### Films with (11-20) faces that contain fluorine: mean nearest-neighbour distance and surface energy

Let's look at 12 films with (11-20) faces that contain fluorine. We use UPET with PET-MAD-S 1.6 to calculate their mean nearest-neighbour distance and surface energy, and the table sums them up.

| crystal | crystal structure | film | mean nearest-neighbour distance (Å) | surface energy (J/m²) |
|---|---|---|---|---|
| CsNbF6(11-20) | R-3 | 8.0 Å | 2.0457 | 0.1 |
| Ba2CaF6(11-20) | P-3m1 | 8.5 Å | 2.4225 | 0.4 |
| Y2ClF(11-20) | R3m | 3.7 Å | 2.4122 | 0.7 |
| PdPtF6(11-20) | R-3 | 13.2 Å | 1.9505 | 0.6 |
| Ca2SF2(11-20) | P-3m1 | 9.7 Å | 2.3856 | 0.8 |
| SrCaF4(11-20) | R-3m | 7.9 Å | 2.3250 | 0.6 |
| ZnCdPF(11-20) | P-6m2 | 6.1 Å | 2.2925 | 0.5 |
| Cs2SnF6(11-20) | P-3m1 | 12.6 Å | 2.1965 | 0.3 |
| CaCdF4(11-20) | R-3m | 3.8 Å | 2.2199 | 0.6 |
| NbSbF(11-20) | R3m | 7.6 Å | 2.3534 | 0.4 |
| KLuF4(11-20) | R-3m | 5.9 Å | 2.1940 | 0.5 |
| RhF3(11-20) | R-3c | 12.2 Å | 1.9546 | 1.4 |

Of all these crystals, PdPtF6(11-20) shows the smallest mean nearest-neighbour distance at 1.9505 Å, while Ba2CaF6(11-20) reaches 2.4225 Å, the largest mean nearest-neighbour distance here. In this table, surface energy and mean nearest-neighbour distance don't track each other in any clear way.